For 17 crystals of space group P4/mmm, I calculated the minimum optical phonon frequency, elastic constant C44, Young's modulus and longitudinal speed of sound with rigid-ion Morse in LAMMPS 22 Jul 2025. The results are in the table below.

\begin{tabular}{lrrrr}
\hline
crystal & min. optical phonon at Γ (cm⁻¹) & C44 (GPa) & Young's modulus (GPa) & longitudinal speed of sound (km/s) \\
\hline
BaSr2Ge3O9 & 112.5 & 156.72 & 265 & 7.174 \\
Mg3ZnO4 & 145.6 & 109.28 & 259 & 8.347 \\
BaSrZr2O6 & 75.8 & 75.59 & 257 & 7.429 \\
Ba3Zr2TiO9 & 82.5 & 94.16 & 257 & 7.115 \\
Ba3Zr2SnO9 & 79.8 & 87.12 & 253 & 6.851 \\
CaTi2ZnO6 & -118.1 & 111.15 & 252 & 8.352 \\
SrCaTi2O6 & -69.9 & 122.05 & 250 & 8.220 \\
BaCaZr2O6 & -84.5 & 65.71 & 248 & 7.708 \\
Ba2ZrSnO6 & 97.1 & 89.40 & 245 & 6.657 \\
CaZr2ZnO6 & -120.1 & 58.86 & 244 & 8.267 \\
Ba2GeSnO6 & 36.4 & 121.07 & 243 & 6.431 \\
Ba3TiSn2O9 & 89.7 & 106.57 & 231 & 6.393 \\
Ba4CaSn5O15 & -52.0 & 90.31 & 228 & 6.349 \\
Ba2CaSn3O9 & -47.9 & 86.46 & 226 & 6.458 \\
CaTiAl2O6 & -244.1 & 54.90 & 162 & 8.338 \\
SrMgO2 & -223.7 & 43.10 & 138 & 6.285 \\
SrZnO2 & -234.0 & 44.04 & 135 & 5.443 \\
\hline
\end{tabular}

Crystals with a higher Young's modulus tend, on the whole, to have a higher minimum optical phonon frequency as well. For CaTi2ZnO6 and Ba3TiSn2O9 the tendency is reversed. The Young's modulus is 252 GPa for CaTi2ZnO6 and 231 GPa for Ba3TiSn2O9, while the minimum optical phonon frequency is −118.1 cm⁻¹ and 89.7 cm⁻¹, so that the minimum optical phonon frequency of CaTi2ZnO6 is lower despite its higher Young's modulus.

Likewise, BaSrZr2O6 has a higher Young's modulus than Ba2ZrSnO6, at 257 GPa against 245 GPa, but a lower minimum optical phonon frequency, at 75.8 cm⁻¹ against 97.1 cm⁻¹. The highest minimum optical phonon frequency belongs to Mg3ZnO4 (145.6 cm⁻¹), and the lowest minimum optical phonon frequency to CaTiAl2O6 (−244.1 cm⁻¹). For the phonon frequencies in the table, a minus sign marks an imaginary frequency. A structure with such a frequency is not stable as it stands.